### The mean nearest-neighbour distance, minimum direct gap and density of crystals that contain nitrogen

With r2SCAN in GPAW 26.7.0, the mean nearest-neighbour distance, minimum direct gap and density were calculated for 15 crystals that contain nitrogen, and the table collects the results. The mean atomic mass is not a result of the calculations but follows from the formula.

| crystal | structure | mean nearest-neighbour distance (Å) | minimum direct gap (eV) | mean atomic mass (u) | density (g/cm³) |
|---|---|---|---|---|---|
| AlIn2P2N | Imm2 | 2.2799 | 0.35 | 55.43 | 4.66 |
| AlIn3N4 | Pc | 2.0185 | 0.80 | 53.43 | 6.29 |
| TaN | I4_1md | 2.2153 | 1.05 | 97.48 | 15.00 |
| ScAlN2 | P4/mmm | 2.1553 | 1.16 | 24.99 | 4.13 |
| YSc2InN4 | Cmmm | 2.3107 | 1.17 | 43.71 | 5.79 |
| Ga4InN5 | I-4 | 1.9842 | 1.56 | 46.37 | 6.23 |
| Sc2AlIn3N6 | P2/m | 2.2060 | 1.73 | 45.45 | 6.55 |
| Hf2SN2 | P-3m1 | 2.2535 | 2.31 | 83.41 | 9.72 |
| AlN | WC type | 2.0725 | 2.33 | 20.49 | 3.85 |
| YAlN2 | P3m1 | 1.9787 | 2.94 | 35.98 | 4.20 |
| Ge2SiN4 | Pm | 1.7862 | 3.41 | 32.77 | 4.64 |
| NaSeCN | R3m | 1.6869 | 3.81 | 31.99 | 2.46 |
| AlB3N4 | P-43m | 1.6387 | 4.18 | 14.43 | 3.43 |
| KN3 | R-3m | 1.5905 | 4.99 | 20.28 | 1.68 |
| AlN | NiAs type | 2.0383 | 5.86 | 20.49 | 4.02 |

In the table, the highest density belongs to TaN (15.00 g/cm³) and the lowest density to KN3 (1.68 g/cm³). The density and the mean atomic mass tend to increase together across the table.

The tendency does not hold for Sc2AlIn3N6 and AlIn2P2N: the density of Sc2AlIn3N6 is higher (6.55 g/cm³ against 4.66 g/cm³), but its mean atomic mass, 45.45 u, is lower than that of AlIn2P2N, 55.43 u. Although the atoms of AlIn2P2N are heavier, it is the less dense of the two, since its volume per atom of 19.76 Å³ exceeds the 11.53 Å³ of Sc2AlIn3N6. The extra room outweighs the extra mass.

These calculations say nothing about whether all the crystals can be made. Some of them exist only on paper.